Calculated density of states near the Fermi level and work function for films that contain oxygen

The values in this table were calculated, not taken from elsewhere: density of states near the Fermi level and work function for 19 films that contain oxygen, from LDA runs in SIESTA. All structures had been relaxed with PBEsol first, and the calculations here were done on those.

```
crystal          crystal structure                     film  DOS within 0.2 eV of the Fermi level (states/eV per atom)  work function (eV)
VMnO4(100)                    Cmmm                   12.6 Å                                                       0.52               6.602
Ag3O4(010)                  P2_1/c                    9.2 Å                                                       0.61               6.468
HfVO4(100)                    Cmmm                    9.8 Å                                                       0.33               6.417
NbWO4(010)                    Cmmm                    7.0 Å                                                       0.48               5.524
TiVO4(010)                    Cmmm                   13.0 Å                                                       0.40               5.497
RuWO5(010)                    Amm2                    5.9 Å                                                       0.47               5.280
MgPdO2(10-10)                 R-3m                    3.5 Å                                                       0.77               5.177
TiNbO4(100)                   Cmmm                    6.6 Å                                                       0.46               5.025
CoO(001)                         –  12 Å, Co at the surface                                                       1.75               4.880
CoPtO2(11-20)                 R-3m                    8.4 Å                                                       0.66               4.813
Co3PdPt2O6(010)               C2/m                    8.4 Å                                                       0.62               4.687
SrCu2O3(100)                  Cmmm                    5.9 Å                                                       0.72               4.371
Li4VMnO4F2(100)                  –   9 Å, Mn at the surface                                                       0.31               4.361
Li4VNiO4F2(100)                  –   9 Å, Ni at the surface                                                       0.37               4.139
SrNiO2(001)                   Cmcm                    3.7 Å                                                       0.95               3.236
LiMoO2(11-20)                 R-3m                    4.1 Å                                                       0.49               3.182
MgCo2O3(001)                     –  12 Å, Mg at the surface                                                       1.22               3.165
LiTiO2(11-20)                 R-3m                    5.8 Å                                                       0.35               3.055
Ti2O3(0001)                   R-3c                    9.3 Å                                                       1.02               2.721
```

In this table the work function and the density of states near the Fermi level showed no clear relation. A close pair in work function was LiMoO2(11-20) and MgCo2O3(001), at 3.182 eV and 3.165 eV. Their density of states near the Fermi level was not close at all: 0.49 states/eV per atom and 1.22 states/eV per atom.